# Notes on crystals that contain nickel: Debye temperature, bulk modulus and Young's modulus

We look at 17 crystals that contain nickel in this table. The Debye temperature, bulk modulus and Young's modulus were calculated with PET-OMat-S, using UPET.

| crystal | elastic Debye temperature (K) | bulk modulus (GPa) | Young's modulus (GPa) |
|---|---|---|---|
| Co2NiPt (C2/m) | 395.8 | 187.31 | 244 |
| Na2NiCl4 (Pbam) | 272.7 | 28.31 | 36 |
| NiF2 (P4_2/mnm) | 462.2 | 109.18 | 120 |
| NiPt2IrSi4 (Pm) | 374.9 | 184.24 | 213 |
| NiIrRu2Si8 (P2/m) | 361.5 | 162.09 | 121 |
| MnFeNi2 (I4/mmm) | 426.3 | 94.46 | 170 |
| AlCoNi (I4mm) | 438.9 | 161.20 | 163 |
| In3Co2Ni (P-3m1) | 278.9 | 116.23 | 108 |
| CoNi2WSi8 (P4mm) | 490.0 | 164.52 | 191 |
| NiCuAu2Sn2 (Immm) | 195.8 | 95.59 | 74 |
| CoNi5CuPt (I2_12_12_1) | 403.4 | 195.27 | 216 |
| Ni5Ir3 (Cmm2) | 392.1 | 243.14 | 283 |
| HfNiGe (half-Heusler) | 370.6 | 141.87 | 211 |
| Al3NiRhRu (P4mm) | 525.6 | 179.07 | 257 |
| FeCoNi2 (I-4m2) | 467.2 | 179.21 | 222 |
| Fe3Ni (Fm-3m) | 404.9 | 160.47 | 163 |
| Ni3PdSiGe (Pmma) | 374.9 | 172.94 | 155 |

Compare the Young's modulus with the bulk modulus. On the whole, a higher Young's modulus comes with a higher bulk modulus. Compare HfNiGe with Ni3PdSiGe. The Young's modulus is 211 GPa for HfNiGe and 155 GPa for Ni3PdSiGe. By the tendency, you would expect the opposite of what we find: the bulk modulus of HfNiGe is lower, 141.87 GPa against 172.94 GPa. Compare MnFeNi2 with NiIrRu2Si8 as well. For MnFeNi2, the Young's modulus is higher: 170 GPa against 121 GPa. The bulk modulus of MnFeNi2 is lower all the same, with 94.46 GPa against 162.09 GPa. The mean bulk modulus is 196.49 GPa for the 3 crystals that contain iridium. It is 141.83 GPa for all the others. The highest bulk modulus belongs to Ni5Ir3 (243.14 GPa). The lowest bulk modulus belongs to Na2NiCl4 (28.31 GPa). Calculations like these do not tell us whether all of these crystals can be made. Some exist only on paper.